# Crystals with the hcp structure compared by lattice parameter a, c/a ratio and density

Listed below are 15 crystals with the hcp structure, each with its lattice parameter a, c/a ratio and density, all calculated with r2SCAN as implemented in the unnamed code.

| crystal | a (Å) | c/a | density (g/cm³) |
|---|---|---|---|
| Mg | 3.175 | 1.63 | 1.8 |
| Be | 2.263 | 1.57 | 1.9 |
| Sc | 3.330 | 1.56 | 3.0 |
| Y | 3.683 | 1.55 | 4.4 |
| Ti | 2.936 | 1.58 | 4.6 |
| Zr | 3.246 | 1.59 | 6.5 |
| Gd | 3.639 | 1.62 | 7.7 |
| Cd | 2.962 | 1.96 | 8.5 |
| Lu | 3.504 | 1.56 | 10.0 |
| Ag | 2.903 | 1.64 | 10.3 |
| Tl | 3.521 | 1.59 | 11.3 |
| Ru | 2.706 | 1.57 | 12.4 |
| Hf | 3.198 | 1.58 | 13.3 |
| Re | 2.758 | 1.62 | 21.0 |
| Os | 2.738 | 1.58 | 22.5 |

The c/a ratio ranges from 1.55 for Y to 1.96 for Cd. The table offers no clear connection between the c/a ratio of a crystal and its density. With a c/a ratio of 1.57, Ru closely matches Os (1.58), but the density of Ru, 12.4 g/cm³, is clearly distinct from the 22.5 g/cm³ of Os.